This table collects calculated mean nearest-neighbour distance and formation energy for 13 crystals of space group P6/mmm, obtained with LDA as implemented in CP2K 2026.2. Unlike the other columns, the mean atomic mass follows from the formula alone and was not calculated.

| crystal | mean atomic mass (u) | mean nearest-neighbour distance (Å) | formation energy (eV/atom) |
|---|---|---|---|
| LaH2F | 40.0 | 2.331 | -1.7232 |
| KBi4IO6 | 91.5 | 2.341 | -1.0873 |
| ScP2 | 35.6 | 2.495 | -0.6209 |
| CaGe2 | 61.8 | 2.735 | -0.4137 |
| KAl9Co2 | 33.3 | 2.475 | -0.3373 |
| KGa9Co2 | 65.4 | 2.484 | -0.2727 |
| LaCu5 | 76.1 | 2.559 | -0.1282 |
| KIn9Co2 | 99.2 | 2.742 | -0.1197 |
| AlB2 | 16.2 | 1.928 | -0.0653 |
| MgB2 | 15.3 | 2.001 | -0.0511 |
| FeSn | 87.3 | 2.602 | 0.0423 |
| TlSb2 | 149.3 | 3.165 | 0.0762 |
| InSb2 | 119.4 | 3.084 | 0.1033 |

Crystals with a larger mean nearest-neighbour distance mostly have a higher mean atomic mass as well. One case against the tendency: CaGe2, with a larger mean nearest-neighbour distance than KBi4IO6 (2.735 Å against 2.341 Å), has a mean atomic mass of 61.8 u, which is lower than the 91.5 u of KBi4IO6. For KAl9Co2 2.475 Å, KGa9Co2 2.484 Å, KIn9Co2 2.742 Å, which differ only in one element taken down a group, the mean nearest-neighbour distance grows at each step. Of all entries, TlSb2 has the largest mean nearest-neighbour distance (3.165 Å) and AlB2 the smallest (1.928 Å).